**Calculated electron affinity and minimum direct gap for films that contain thorium**

For 6 films that contain thorium, the electron affinity and minimum direct gap were calculated with HSE06 using VASP, and the results are given below. The calculations used crystal structures that had been relaxed beforehand with r2SCAN.

| crystal | crystal structure | film | electron affinity (eV) | minimum direct gap (eV) |
|---|---|---|---|---|
| ThSiO4(110) | I4_1/amd | 12.6 Å | 2.22 | 5.9 |
| ThGeO4(001) | I4_1/a | 11.5 Å | 2.26 | 5.6 |
| ThSO(100) | P4/nmm | 5.9 Å | 2.37 | 3.5 |
| ThSeO(100) | P4/nmm | 10.0 Å | 2.45 | 2.3 |
| ThTi2O6(010) | C2/m | 7.6 Å | 2.66 | 4.8 |
| ThPdSn(110) | half-Heusler | 9.5 Å | 3.20 | 0.5 |

Crystals with a larger electron affinity mostly have a smaller minimum direct gap. ThTi2O6(010) goes against this tendency: its electron affinity is larger than that of ThSO(100) (2.66 eV against 2.37 eV), yet its minimum direct gap is larger (4.8 eV against 3.5 eV). ThSiO4(110) has the largest minimum direct gap in the table, 5.9 eV, and ThPdSn(110) has the smallest, 0.5 eV.